This table holds the density of states near the Fermi level and formation energy that I calculated for 9 crystals of space group Pmmm that contain gallium. The calculations were done with PBEsol in VASP.

```
crystal     DOS within 0.2 eV of the Fermi level (states/eV per atom)  formation energy (eV/atom)
ScTaGa2                                                          0.62                     -0.3730
Nb2GaRh                                                          0.60                     -0.4123
GaCdCu                                                           0.31                      0.0216
GaCdB4                                                           0.24                      0.4565
GaInNi4Sn2                                                       0.33                     -0.1754
Al2GaInNi4                                                       0.43                     -0.4597
GaCu3                                                            0.30                     -0.0728
Ta2AlGa                                                          0.39                     -0.1844
Ga3In5                                                           0.43                      0.0373
```

I find the highest formation energy for GaCdB4 (0.4565 eV/atom) and the lowest for Al2GaInNi4 (-0.4597 eV/atom). As a rule, the density of states near the Fermi level is lower where the formation energy is higher, though not in every case. An exception is Ga3In5: its formation energy (0.0373 eV/atom) is higher than that of GaInNi4Sn2 (-0.1754 eV/atom), yet its density of states near the Fermi level (0.43 states/eV per atom) is higher than that of GaInNi4Sn2 (0.33 states/eV per atom).